# Crystals of space group P-3m1 and their calculated elastic constant C11 and mean nearest-neighbour distance

Listed below are the elastic constant C11 and mean nearest-neighbour distance of 17 crystals of space group P-3m1, as calculated in VASP with PBEsol.

| crystal | C11 (GPa) | mean nearest-neighbour distance (Å) |
|---|---|---|
| Cs2PtGe2 | 12.3 | 2.805 |
| AlIn2Sb3 | 77.2 | 2.925 |
| YbMg2Sb2 | 86.8 | 2.910 |
| Pb3Se2S | 95.5 | 3.004 |
| AgPdSn2 | 111.7 | 2.739 |
| BaCd2P2 | 112.9 | 2.756 |
| SrCd2P2 | 122.1 | 2.712 |
| GaAu2BiO4 | 122.1 | 2.074 |
| CaMg2P2 | 122.2 | 2.642 |
| CaCd2P2 | 127.8 | 2.672 |
| Rb2BaMgP2O8 | 157.2 | 1.851 |
| ScInAg2O4 | 189.5 | 2.075 |
| LaLuO3 | 222.7 | 2.293 |
| Lu2SeO2 | 223.7 | 2.336 |
| ScAlCu2O4 | 230.8 | 1.878 |
| LuYO3 | 272.4 | 2.225 |
| ZrPb2O6 | 286.1 | 2.233 |

Crystals with a higher elastic constant C11 tend to have a smaller mean nearest-neighbour distance, although the relation is not strict. Lu2SeO2 departs from this tendency: its elastic constant C11 is higher than that of GaAu2BiO4 (223.7 GPa against 122.1 GPa), yet its mean nearest-neighbour distance is larger (2.336 Å against 2.074 Å). As one element is replaced by its heavier group neighbours (CaCd2P2 127.8 GPa, SrCd2P2 122.1 GPa, BaCd2P2 112.9 GPa), the elastic constant C11 declines steadily. With values of 122.1 GPa and 122.2 GPa, GaAu2BiO4 and CaMg2P2 are nearly alike in elastic constant C11, whereas their mean nearest-neighbour distance of 2.074 Å and 2.642 Å sets them clearly apart. Among these crystals, the elastic constant C11 is highest for ZrPb2O6 (286.1 GPa) and lowest for Cs2PtGe2 (12.3 GPa).